Calculated distance to the site's neighbours and change in volume per atom of point defects in crystals that contain tin

The distance to the site's neighbours and change in volume per atom given here for 18 point defects in crystals that contain tin were obtained by calculation, with PET-MAD-S 1.6 as the method and UPET 0.3.1 as the code.

| crystal | crystal structure | defect | mean distance to neighbours (Å) | change in volume (%) |
|---|---|---|---|---|
| Si3Ge5Sn2 | R3m | B-doped, cell of 30 atoms | 2.180 | -2.807 |
| MgSnAs2 | I-42d | 25% Ga | 2.522 | -0.979 |
| SiGe2Sn | Pmn2_1 | Ga-doped, cell of 32 atoms | 2.463 | -1.526 |
| Si5SnC6 | R3 | N-doped, cell of 48 atoms | 1.950 | -0.419 |
| SnGeSiC | P3m1 | 25% B, −3% biaxial strain in the (0001) plane | 1.968 | 1.023 |
| SnPbTe2 | P4/mmm | Se-doped, cell of 32 atoms | 3.139 | -0.899 |
| Sn4As3 | R-3m | 16.7% P | 2.813 | -1.306 |
| Sn | I4_1/amd | 3.12% Al | 2.944 | -1.172 |
| Si2Ge3Sn5 | Cm | 16.7% Al | 2.582 | 0.285 |
| MgAu2Sn2Pb | R3m | 12.5% Ge | 2.674 | -1.224 |
| GeSn | wurtzite | 5.56% P | 2.654 | -0.203 |
| YSn3 | Cu3Au type | 12.5% Hf | 3.209 | -0.786 |
| Rb2SnBr6 | Fm-3m | K-doped, cell of 36 atoms | 3.768 | -0.443 |
| Ge3Sn | Pmn2_1 | 4.17% B | 2.157 | -3.575 |
| SnPb2TeSe2 | C2/m | Sb-doped, cell of 30 atoms | 3.008 | -0.148 |
| Sn2TeSe | R-3m | 12.5% I | 3.353 | 4.139 |
| Ge4Sn | C2/m | 6.25% P | 2.499 | -0.291 |
| Si5Sn3 | P3m1 | 20% Al | 2.537 | 3.288 |

Within this set of crystals, the change in volume per atom does not depend on the distance to the site's neighbours in any evident manner. The largest change in volume per atom in this set belongs to Sn2TeSe with 12.5% I (4.139 %), and the smallest change in volume per atom belongs to Ge3Sn with 4.17% B (-3.575 %). The comparison of MgSnAs2 with 25% Ga with Si5Sn3 with 20% Al shows that nearly equal distance to the site's neighbours (2.522 Å against 2.537 Å) can come with a clearly different change in volume per atom (-0.979 % against 3.288 %).